Computed formation energy, mean nearest-neighbour distance and density for a set of crystals of three elements

We calculated the formation energy, mean nearest-neighbour distance and density of 10 crystals of three elements with PBE in SIESTA 5.4.2. The results are collected in the table below. Compared with measurements, PBE usually overestimates volumes slightly and so underestimates densities slightly.

```
crystal            formation energy (eV/atom)  mean nearest-neighbour distance (Å)  density (g/cm³)
Ba3La2Bi3 (P-4m2)                      -0.654                                 3.51              6.6
Ca6GaAu (C2/m)                         -0.290                                 3.14              3.2
MgCd4Te5 (Imm2)                        -0.502                                 2.85              5.1
Ga3InSb4 (Pm)                          -0.133                                 2.72              5.2
AlIn2As3 (P3m1)                        -0.313                                 2.58              4.8
Na7InO4 (Cmmm)                         -1.043                                 2.33              2.6
Ca2Cu3O5 (Immm)                        -1.511                                 2.07              5.0
Sc2NbO5 (Cmc2_1)                       -3.193                                 2.02              4.1
InAlN2 (Pmc2_1)                        -0.736                                 1.98              5.3
AlBN2 (R3m)                            -1.113                                 1.65              3.3
```

The density is highest for Ba3La2Bi3, at 6.6 g/cm³, and lowest for Na7InO4, at 2.6 g/cm³. For these crystals, the density and the mean nearest-neighbour distance are not related in any obvious way.